## Minimum direct gaps of crystals of space group I-4

The table holds calculated minimum direct gaps. It covers 20 crystals of space group I-4. The calculations used r2SCAN in GPAW 26.7.0. Structures: relaxed first with PBEsol, a separate method. Unlike the other columns, the mean atomic mass follows from the formula.

```
crystal     minimum direct gap (eV)  mean atomic mass (u)
AlGaCu2Te4                      1.1                 91.77
LiIn2AuSe4                      0.7                 93.68
CaIn2Se4                        2.2                 83.66
CdGePbS4                        2.6                 74.35
Ga4SbAsP2                       1.2                 67.19
BPSe4                           1.8                 59.61
CaGaInTe4                       1.1                105.00
In2HgTe4                        1.0                134.38
GaInCu2Se4                      0.3                 78.44
AlGaAg2S4                       2.0                 55.09
Ga4InAs5                        0.7                 76.83
ScAl2GaN4                       3.9                 28.08
BPO4                            8.4                 17.63
AlInCdTe4                       1.7                109.23
Li3TlH8N4                       2.0                 18.08
VBO4                            3.3                 20.96
LiIn2AgSe4                      1.2                 82.54
Cd4HgSe5                        0.7                104.51
BNO4                            7.3                 14.80
Al2CdSe4                        2.7                 68.89
```

BPO4 has the largest minimum direct gap in the table, 8.4 eV. GaInCu2Se4 has the smallest minimum direct gap, 0.3 eV. In most cases a larger minimum direct gap goes with a lower mean atomic mass. This is a tendency, not a law. Compare AlInCdTe4 and GaInCu2Se4. The minimum direct gap of AlInCdTe4 is larger: 1.7 eV against 0.3 eV. But its mean atomic mass is higher: 109.23 u against 78.44 u. Likewise, the minimum direct gap of CaIn2Se4, 2.2 eV, is larger than that of Ga4SbAsP2, 1.2 eV. The mean atomic mass of CaIn2Se4 is higher, however: 83.66 u compared with 67.19 u. Split the table. The 3 crystals that contain oxygen average 6.3 eV in minimum direct gap. The others average 1.6 eV.

The calculations describe each crystal but not its preparation. Some of these crystals are purely theoretical.